Calculated volume per atom, formation energy and density for crystals of 5 elements

The table below lists the volume per atom, formation energy and density of 10 crystals of 5 elements, calculated with r2SCAN+D3(BJ) in VASP. The mean atomic mass column is derived from the formula of each crystal, not calculated.

| crystal | structure | volume per atom (Å³) | formation energy (eV/atom) | mean atomic mass (u) | density (g/cm³) |
|---|---|---|---|---|---|
| MnH4SCl2O | C2 | 14.64 | -0.959 | 19.77 | 2.2 |
| TaNbW2SeS7 | Pm | 19.00 | -1.068 | 78.74 | 6.9 |
| Nb2W2TeSe2S5 | Pm | 20.40 | -0.917 | 83.28 | 6.8 |
| HfPt2TeSeS4 | Cm | 21.86 | -0.800 | 100.38 | 7.6 |
| ReWMo2P4I4 | Pm | 22.36 | -0.019 | 99.45 | 7.4 |
| ZrHfTaNbSe8 | Pm | 23.45 | -1.216 | 97.94 | 6.9 |
| ZrHf2TiSe6S2 | Cm | 23.76 | -1.573 | 86.17 | 6.0 |
| AlGa4InSe3S3 | Cm | 23.80 | -0.767 | 62.82 | 4.4 |
| AlGa2Tl3Se3S3 | Cm | 25.64 | -0.495 | 92.72 | 6.0 |
| Al5Ga3Te3Se3S2 | Pm | 26.19 | -0.665 | 64.24 | 4.1 |

The density ranges from 2.2 g/cm³ for MnH4SCl2O to 7.6 g/cm³ for HfPt2TeSeS4. As a rule, though not without exception, a crystal with a higher density also has a higher mean atomic mass. An exception: TaNbW2SeS7 has a higher density than AlGa2Tl3Se3S3 (6.9 g/cm³ and 6.0 g/cm³), but the mean atomic mass of TaNbW2SeS7, 78.74 u, is lower than that of AlGa2Tl3Se3S3, 92.72 u. Why is AlGa2Tl3Se3S3 less dense than TaNbW2SeS7 despite its heavier atoms? Its atoms take up more room (25.64 Å³ against 19.00 Å³), and density is mean atomic mass over volume per atom.